## Computed elastic constant C12, heat capacity at 300 K and elastic constant C13 for crystals that contain aluminium

We calculated the elastic constant C12, heat capacity at 300 K and elastic constant C13 of 15 crystals that contain aluminium. The calculations used PET-OMAD-S and were run in UPET 0.3.1.

<table>
<tr><th>crystal</th><th>C12 (GPa)</th><th>isobaric heat capacity at 300 K (J/(K·mol of atoms))</th><th>C13 (GPa)</th></tr>
<tr><td>AlB2N3 (P3m1)</td><td>161.6</td><td>12</td><td>90.13</td></tr>
<tr><td>BaAlSiH (P3m1)</td><td>33.3</td><td>19</td><td>25.19</td></tr>
<tr><td>Al5W (P6_322)</td><td>67.3</td><td>22</td><td>83.34</td></tr>
<tr><td>TiAl (I4_1/amd)</td><td>130.2</td><td>23</td><td>55.60</td></tr>
<tr><td>Al3Co (P4/mmm)</td><td>65.1</td><td>23</td><td>53.96</td></tr>
<tr><td>AlInAs2 (P-4m2)</td><td>26.9</td><td>23</td><td>47.25</td></tr>
<tr><td>Al3InSb4 (R3m)</td><td>30.9</td><td>23</td><td>25.56</td></tr>
<tr><td>AlNiCu (P3m1)</td><td>102.9</td><td>23</td><td>78.30</td></tr>
<tr><td>AlGa2Sb3 (P3m1)</td><td>30.1</td><td>24</td><td>24.57</td></tr>
<tr><td>AlIn4As5 (I-4m2)</td><td>25.0</td><td>24</td><td>44.08</td></tr>
<tr><td>AlGaIn2Sb4 (P-42m)</td><td>33.0</td><td>24</td><td>33.98</td></tr>
<tr><td>AlCuPt2 (P4/mmm)</td><td>141.4</td><td>24</td><td>159.35</td></tr>
<tr><td>AlIn4Sb5 (I-4m2)</td><td>17.7</td><td>24</td><td>35.59</td></tr>
<tr><td>Al3Ag (R-3m)</td><td>57.3</td><td>24</td><td>72.67</td></tr>
<tr><td>AlAg (I4_1/amd)</td><td>89.2</td><td>25</td><td>62.39</td></tr>
</table>

In general, a higher elastic constant C12 goes with a higher elastic constant C13. Compare BaAlSiH with AlInAs2. The elastic constant C12 is 33.3 GPa for BaAlSiH and 26.9 GPa for AlInAs2. The elastic constant C13 is 25.19 GPa for BaAlSiH and 47.25 GPa for AlInAs2, so it is lower for the crystal with the higher elastic constant C12. The 5 crystals that contain indium have a mean elastic constant C12 of 26.7 GPa. The others have a mean of 87.8 GPa.